### Table of minimum direct gaps: crystals of space group P-3m1

Quantum ESPRESSO calculations with PBE gave the minimum direct gaps of the 11 crystals of space group P-3m1 set out in the table. Before these calculations, all structures were relaxed with PBEsol. No calculation was needed for the mean atomic mass, which is fixed by the formula.

```
crystal   mean atomic mass (u)  minimum direct gap (eV)
Pb3SeS2                    127                     0.28
SrMg2Bi2                   111                     0.57
La2O3                       65                     3.99
W2MoO9                      51                     0.59
CsMo2BO8                    39                     3.49
Na2CuCl3                    36                     1.76
Li2CuCl3                    31                     2.53
K2GeF6                      29                     6.15
Al2GaN3                     28                     4.05
Ca2HN                       24                     1.88
Al2BN3                      18                     4.04
```

On the whole, crystals with a higher mean atomic mass have a smaller minimum direct gap. The tendency is not without exceptions. La2O3 goes against this: its mean atomic mass is higher than that of Na2CuCl3 (65 u against 36 u), yet its minimum direct gap is larger (3.99 eV against 1.76 eV). The largest minimum direct gap in the table belongs to K2GeF6 (6.15 eV), and the smallest to Pb3SeS2 (0.28 eV).